For 12 aluminium vacancies, the density of states near the Fermi level and defect formation energy were computed with PBEsol using Quantum ESPRESSO 7.5, and the results are given in the table.

```
crystal	crystal structure	defect	DOS within 0.4 eV of the Fermi level (states/eV per atom)	defect formation energy (eV)
MgAl2	cubic Laves	Al vacancy, cell of 47 atoms	0.434	0.7
Ti2Al5	R-3m	Al vacancy (site 3 of 3), cell of 27 atoms	0.681	0.8
Al2Au	antifluorite	Al vacancy, cell of 23 atoms	0.346	1.2
Al8Cu3Pt	C222	Al vacancy (next to 11 Al, 2 Cu and 2 Pt), cell of 35 atoms	0.376	1.6
Al4CuRu	I422	Al vacancy, cell of 23 atoms	0.468	1.8
TiAl2	Cmmm	Al vacancy (site 1 of 3), cell of 35 atoms	0.552	2.1
Al4Co2NiIr	Pmm2	Al vacancy (next to 2 Co, 4 Ir and 2 Ni), cell of 31 atoms	0.457	2.5
Al2Ga2AsN3	Pm	Al vacancy (3-fold site), cell of 31 atoms	0.155	2.8
Zr4Al2CN	P-3m1	Al vacancy, cell of 31 atoms	0.467	2.9
Al2NiCuPt	P3m1	Al vacancy (next to 3 Al, 3 Cu, 2 Ni and 3 Pt), cell of 29 atoms	0.460	3.1
Al6CoRu3	P3m1	Al vacancy (site 2 of 6), cell of 29 atoms	0.656	3.5
AlAuO2	R-3m	Al vacancy, cell of 27 atoms	0.263	7.7
```

Within this set, the defect formation energy does not follow the density of states near the Fermi level in any recognizable way. At 7.7 eV, the Al vacancy in AlAuO2 has the highest defect formation energy in the table, and the Al vacancy in MgAl2, at 0.7 eV, has the lowest.